# Crystals that contain palladium compared by volume per atom, formation energy and density

Calculations with PBEsol, run in VASP, supplied the volume per atom, formation energy and density of the 18 crystals that contain palladium collected in the table below.

```
crystal              volume per atom (Å³)  formation energy (eV/atom)  density (g/cm³)
Au4Pd5Sn3 (P3m1)                   16.857                       -0.27           13.759
Hf2ZnPd (Heusler)                  17.586                       -0.35           12.482
ScTaPd6 (P4/mmm)                   15.107                       -0.71           11.877
AgAuPd6Sn4 (C2/m)                  16.914                       -0.45           11.603
InNi3PdBi (P3m1)                   14.773                       -0.07           11.358
LaPd2Pb (P4/mmm)                   21.453                       -0.55           10.816
MnCoPd2 (Pmmm)                     13.226                       -0.02           10.255
InPd2Sb (Pmn2_1)                   18.993                       -0.49            9.823
TiPd2 (I4/mmm)                     14.896                       -0.63            9.687
EuInCdPd (F-43m)                   21.636                       -0.39            9.318
PdPtAs4 (P2_1/c)                   17.862                       -0.45            9.315
Fe3Pd (Fm-3m)                      12.387                        0.11            9.181
TiPd2PtSi4 (Pm)                    14.697                       -0.58            8.024
Pd8Si7Ge (Cm)                      14.701                       -0.61            7.911
CuPd5As2P2 (Fmm2)                  17.407                       -0.20            7.702
CaPd2 (cubic Laves)                18.342                       -0.68            7.633
PdPtSe2S2 (P2_1/c)                 20.909                       -0.29            6.930
Ca2MgZnPd (Imm2)                   23.249                       -0.41            3.946
```

ScTaPd6 has the lowest formation energy in the table (-0.71 eV/atom), and Fe3Pd the highest (0.11 eV/atom). Knowing the volume per atom of a crystal here says little about its formation energy, as the two do not follow each other in any clear way. With a volume per atom of 14.773 Å³ for InNi3PdBi and 14.701 Å³ for Pd8Si7Ge, the two crystals are nearly matched, but their formation energy is not, at -0.07 eV/atom and -0.61 eV/atom.